Each row of the table belongs to one of 9 films that contain arsenic and shows its ionisation energy, minimum direct gap and electron affinity, as GPAW calculates them with PBE. The crystal structures come from an earlier relaxation with PBEsol.

| crystal | crystal structure | film | ionisation energy (eV) | minimum direct gap (eV) | electron affinity (eV) |
|---|---|---|---|---|---|
| GaAs(110) | zinc blende | 22.0 Å | 4.79 | 0.80 | 3.993 |
| BeGeAs2(11-20) | P3m1 | 3.8 Å | 5.43 | 1.67 | 3.911 |
| AlGa2As2P(11-20) | P3m1 | 5.9 Å | 5.24 | 0.54 | 4.940 |
| Ga2SbAs(11-20) | R3m | 10.4 Å | 4.66 | 0.56 | 4.159 |
| AlB3As2P2(010) | Cm | 3.4 Å | 5.47 | 1.35 | 4.120 |
| GaIn2As3(100) | I-4m2 | 8.4 Å | 4.84 | 0.87 | 3.977 |
| AlGaSbAs(11-20) | P3m1 | 8.3 Å | 5.01 | 1.39 | 3.977 |
| CdGeAs2(110) | I-42d | 16.8 Å | 4.92 | 0.57 | 4.349 |
| MgSiAs2(11-20) | – | 10 Å, As at the surface | 4.66 | 0.43 | 4.230 |

The minimum direct gap ranges from 0.43 eV for MgSiAs2(11-20) to 1.67 eV for BeGeAs2(11-20). When we move to crystals whose electron affinity is larger, the minimum direct gap mostly becomes smaller.

Compare AlGa2As2P(11-20) with MgSiAs2(11-20): the electron affinity is 4.940 eV for AlGa2As2P(11-20) and 4.230 eV for MgSiAs2(11-20), while the minimum direct gap is 0.54 eV and 0.43 eV. So the crystal with the larger electron affinity here has the larger minimum direct gap. With 3.993 eV and 3.977 eV, GaAs(110) and AlGaSbAs(11-20) almost match in electron affinity, yet they reach a minimum direct gap of 0.80 eV and 1.39 eV.